Lattice parameter b and volume per atom of crystals of space group Immm that contain carbon

The table below lists the lattice parameter b and volume per atom of 8 crystals of space group Immm that contain carbon, calculated with PBEsol in the unnamed plane-wave code.

```
crystal  b (Å)  volume per atom (Å³)
Ti3CN2    4.23                 9.481
Ta2CrC3   4.37                10.308
Ta6NbC7   4.45                10.950
HfTa6C7   4.46                11.094
Sc3RuC4   4.46                11.237
ZrTa6C7   4.47                11.154
Hf3CN2    4.53                11.692
Zr3CN2    4.58                12.114
```

Crystals with a larger volume per atom mostly have a larger lattice parameter b as well. Sc3RuC4 does not fit this tendency. Its volume per atom is larger than that of ZrTa6C7 (11.237 Å³ against 11.154 Å³), yet its lattice parameter b is smaller (4.46 Å against 4.47 Å). Looking at the volume per atom, Ti3CN2 is at the low end of the table with 9.481 Å³ and Zr3CN2 at the high end with 12.114 Å³.